Here are 15 point defects in crystals that contain tellurium. The change in volume per atom, maximum gap near the Fermi level and distance to the site's neighbours in each row come from r2SCAN+rVV10 calculations run in the unnamed code.

```
crystal	crystal structure	defect	change in volume (%)	max. gap near the Fermi level (eV)	mean distance to neighbours (Å)
SiBi4Te7	P-3m1	6.25% Pb	-0.81	0.56	3.19
ScInTe3	Cmc2_1	Y-doped, cell of 30 atoms	1.50	0.77	3.07
CdTe	P3_121	Ga-doped, cell of 24 atoms	-0.23	0.29	2.80
WMoTe2S2	P-6m2	P-doped, cell of 24 atoms	-0.98	0.23	2.45
Ga2TeS2	I4_1md	I-doped, cell of 30 atoms	1.65	2.01	2.66
GeSb2Te4	R3m	I-doped, cell of 28 atoms	1.19	0.26	3.19
WMo3Te8	P-6m2	Sb-doped, cell of 36 atoms	-0.85	0.47	2.73
CdCuAgSiTe4	I-4	12.5% Pb	2.49	0.57	3.06
Sb2Te3	R-3m	7.14% Cu	-0.94	0.58	3.21
PbTe	rock salt	P-doped, cell of 32 atoms	-0.48	0.91	3.12
AgInTe2	I-42d	Zn-doped, cell of 32 atoms	-1.85	0.63	2.64
Ge4SnTe4S	R3m	8.33% Br	-0.39	0.52	2.93
GeAs2Te4	R-3m	I-doped, cell of 28 atoms	2.02	0.39	3.11
Cd4Te3S	Pmm2	Sb-doped, cell of 32 atoms	-0.24	0.77	2.74
ZnTe	zinc blende	6.25% Cl	-0.25	1.58	2.62
```

Between the change in volume per atom and the distance to the site's neighbours there is no clear pattern here.